### Table of formation energy and mean nearest-neighbour distance for crystals of four elements

The table lists formation energy and mean nearest-neighbour distance for 8 crystals of four elements. All values were calculated with PET-MAD-S 1.6 in UPET.

```
crystal      structure  formation energy (eV/atom)  mean nearest-neighbour distance (Å)
Si3Ge5SnPb          P1                      0.0872                                2.463
Ag2GePbS4         Ama2                     -0.3011                                2.355
AlGa2In2As5        R3m                     -0.4270                                2.501
Al2InAsP2           Cm                     -0.5804                                2.410
MgZnSnSe4         Aem2                     -0.8232                                2.501
Hf2TaNbC4       P4/mmm                     -0.9243                                2.265
ScAl2B3N6         P31m                     -1.0163                                1.658
Cs2CdPbF6         R-3m                     -2.7370                                2.469
```

Of all crystals in the table, Si3Ge5SnPb has the highest formation energy, with 0.0872 eV/atom. Cs2CdPbF6 has the lowest, with -2.7370 eV/atom. In this table, the mean nearest-neighbour distance and the formation energy show no clear relation. For MgZnSnSe4 the mean nearest-neighbour distance is 2.501 Å, and for Cs2CdPbF6 it is 2.469 Å. These are close. The formation energy is -0.8232 eV/atom and -2.7370 eV/atom, which is a clear difference.